Table of formation energy and volume per atom for a set of crystals of space group C2/m

Listed below are the formation energy and volume per atom of 13 crystals of space group C2/m. All values are calculated, with rVV10 as the method and the unnamed code as the program.

```
crystal     formation energy (eV/atom)  volume per atom (Å³)
ZrHfV2Se8                       -0.916                  23.5
Sb4Te3S3                        -0.191                  30.4
NiPS4                           -0.318                  19.5
PtSnS4                          -0.498                  21.6
Bi4Te3S3                        -0.307                  32.3
AlB3P4                          -0.008                  17.0
Ti2TaSe6                        -0.968                  22.7
Zr2TiWTe8                       -0.502                  28.9
B4PN3                           -0.648                  11.1
AlB3Sb4                          0.348                  21.5
AlB3N4                          -1.008                   9.3
GeSnSb4Se8                      -0.288                  27.6
AlB3As4                          0.293                  18.9
```

For these crystals, volume per atom and formation energy appear to vary independently of each other. The highest formation energy in the table belongs to AlB3Sb4 (0.348 eV/atom), the lowest to AlB3N4 (-1.008 eV/atom). For PtSnS4 and AlB3Sb4, the volumes per atom agree closely, at 21.6 Å³ and 21.5 Å³, whereas the formation energies, -0.498 eV/atom and 0.348 eV/atom, are clearly distinct. Taking separately the 3 crystals that contain antimony, one obtains a mean formation energy of -0.044 eV/atom. The other crystals give a mean of -0.488 eV/atom.